# Table of substitution energy, change in volume per atom and distance to the site's neighbours for selenium-doped crystals

For 12 selenium-doped crystals I computed the substitution energy, change in volume per atom and distance to the site's neighbours using PBEsol as implemented in the unnamed plane-wave code. The values are collected below.

```json
[
  {"crystal": "Ga2PN", "crystal structure": "P3m1", "defect": "Se-doped, cell of 36 atoms", "substitution energy (eV)": -0.06, "change in volume (%)": 1.45, "mean distance to neighbours (Å)": 2.42},
  {"crystal": "InN", "crystal structure": "wurtzite", "defect": "Se-doped, cell of 48 atoms", "substitution energy (eV)": 3.63, "change in volume (%)": 0.09, "mean distance to neighbours (Å)": 2.08},
  {"crystal": "BiFeO3", "crystal structure": "R3c", "defect": "Se-doped, cell of 40 atoms", "substitution energy (eV)": 3.19, "change in volume (%)": 3.17, "mean distance to neighbours (Å)": 2.08},
  {"crystal": "La2CuO4", "crystal structure": "I4/mmm", "defect": "Se-doped, cell of 35 atoms", "substitution energy (eV)": 5.46, "change in volume (%)": 3.83, "mean distance to neighbours (Å)": 2.73},
  {"crystal": "InSb", "crystal structure": "Cmcm", "defect": "Se-doped, cell of 24 atoms", "substitution energy (eV)": -0.77, "change in volume (%)": -0.32, "mean distance to neighbours (Å)": 2.98},
  {"crystal": "La2O3", "crystal structure": "P-3m1", "defect": "Se-doped, cell of 45 atoms", "substitution energy (eV)": 4.91, "change in volume (%)": 4.21, "mean distance to neighbours (Å)": 2.78},
  {"crystal": "Th2BrN2Cl", "crystal structure": "P2_1/m", "defect": "Se-doped, cell of 24 atoms", "substitution energy (eV)": 2.09, "change in volume (%)": -1.11, "mean distance to neighbours (Å)": 3.50},
  {"crystal": "Ti4Bi2O11", "crystal structure": "C2/m", "defect": "Se-doped, cell of 34 atoms", "substitution energy (eV)": 5.06, "change in volume (%)": 6.29, "mean distance to neighbours (Å)": 2.46},
  {"crystal": "Ta2F", "crystal structure": "Fmmm", "defect": "Se-doped, cell of 36 atoms", "substitution energy (eV)": 2.39, "change in volume (%)": 1.68, "mean distance to neighbours (Å)": 2.37},
  {"crystal": "NbB", "crystal structure": "Cmcm", "defect": "Se-doped, cell of 28 atoms", "substitution energy (eV)": 3.41, "change in volume (%)": 3.16, "mean distance to neighbours (Å)": 2.21},
  {"crystal": "Th3YP8", "crystal structure": "Pm", "defect": "Se-doped, cell of 24 atoms", "substitution energy (eV)": -1.47, "change in volume (%)": 1.23, "mean distance to neighbours (Å)": 2.98},
  {"crystal": "NbSnS2", "crystal structure": "P6_3/mmc", "defect": "Se-doped, cell of 32 atoms", "substitution energy (eV)": 0.55, "change in volume (%)": 0.74, "mean distance to neighbours (Å)": 2.56}
]
```

The substitution energy ranges from −1.47 eV for Se-doped Th3YP8 to 5.46 eV for Se-doped La2CuO4. I see the change in volume per atom and the substitution energy rising together in most cases: a crystal with a larger change in volume per atom usually has a higher substitution energy.

Se-doped Th3YP8 does not fit this: its change in volume per atom is larger than that of Se-doped Th2BrN2Cl (1.23 % against −1.11 %), yet its substitution energy is lower (−1.47 eV against 2.09 eV). I see the same kind of exception for Se-doped Ga2PN and Se-doped InN. With 1.45 %, Se-doped Ga2PN has a larger change in volume per atom than Se-doped InN with 0.09 %, but its substitution energy of −0.06 eV is lower than the 3.63 eV of Se-doped InN. Averaged over the 4 crystals that contain oxygen, the substitution energy is 4.66 eV. For the rest it is 1.22 eV. The defects are neutral, and their energies are for atoms exchanged with the pure elements.